## Effective hole mass and effective electron mass of crystals of four elements

The table lists the effective hole mass and effective electron mass of 14 crystals of four elements, calculated with optB88-vdW in SIESTA. Prior to these calculations, all structures were relaxed with r2SCAN. The mean atomic mass is included for reference. It is derived from the formula rather than from the calculations.

```json
[
  {"crystal": "AlGaSbP (I-4m2)", "hole mass (mₑ)": 0.143, "electron mass (mₑ)": 0.08, "mean atomic mass (u)": 62.36},
  {"crystal": "Zn3TeSeS (Imm2)", "hole mass (mₑ)": 0.247, "electron mass (mₑ)": 0.11, "mean atomic mass (u)": 72.46},
  {"crystal": "Y6ScInN8 (C2/m)", "hole mass (mₑ)": 0.515, "electron mass (mₑ)": 0.27, "mean atomic mass (u)": 50.33},
  {"crystal": "YScAlN3 (C2/m)", "hole mass (mₑ)": 0.411, "electron mass (mₑ)": 0.30, "mean atomic mass (u)": 33.81},
  {"crystal": "YScInN3 (C2/m)", "hole mass (mₑ)": 0.496, "electron mass (mₑ)": 0.39, "mean atomic mass (u)": 48.45},
  {"crystal": "Si2GeSn3O12 (P2)", "hole mass (mₑ)": 2.916, "electron mass (mₑ)": 0.50, "mean atomic mass (u)": 37.61},
  {"crystal": "Sc2Al2InN5 (C2/m)", "hole mass (mₑ)": 0.603, "electron mass (mₑ)": 0.57, "mean atomic mass (u)": 32.87},
  {"crystal": "Ba3Sr2CaO6 (P-62m)", "hole mass (mₑ)": 0.876, "electron mass (mₑ)": 0.61, "mean atomic mass (u)": 60.28},
  {"crystal": "Ba3SrCa2O6 (P-62m)", "hole mass (mₑ)": 0.901, "electron mass (mₑ)": 0.62, "mean atomic mass (u)": 56.31},
  {"crystal": "TiSiSn2O8 (P3m1)", "hole mass (mₑ)": 2.777, "electron mass (mₑ)": 0.73, "mean atomic mass (u)": 36.78},
  {"crystal": "BaSrPt2O6 (P-6m2)", "hole mass (mₑ)": 1.822, "electron mass (mₑ)": 0.90, "mean atomic mass (u)": 71.11},
  {"crystal": "ZrSi2GeO8 (P3)", "hole mass (mₑ)": 2.479, "electron mass (mₑ)": 0.95, "mean atomic mass (u)": 29.00},
  {"crystal": "TiSi2SnO8 (P3m1)", "hole mass (mₑ)": 1.691, "electron mass (mₑ)": 1.09, "mean atomic mass (u)": 29.23},
  {"crystal": "TiSi2GeO8 (P3)", "hole mass (mₑ)": 2.067, "electron mass (mₑ)": 3.06, "mean atomic mass (u)": 25.39}
]
```

Si2GeSn3O12 and AlGaSbP mark the two ends of the effective hole mass range, at 2.916 mₑ and 0.143 mₑ respectively. Effective hole mass and effective electron mass are positively correlated in this set: crystals whose effective hole mass is larger mostly have a larger effective electron mass. Si2GeSn3O12 and TiSi2SnO8 run counter to this tendency. With 2.916 mₑ, Si2GeSn3O12 has a larger effective hole mass than TiSi2SnO8 with 1.691 mₑ, but a smaller effective electron mass: 0.50 mₑ compared with 1.09 mₑ. The mean effective hole mass is 2.386 mₑ for the 5 crystals that contain silicon and 0.668 mₑ for all other crystals in the table.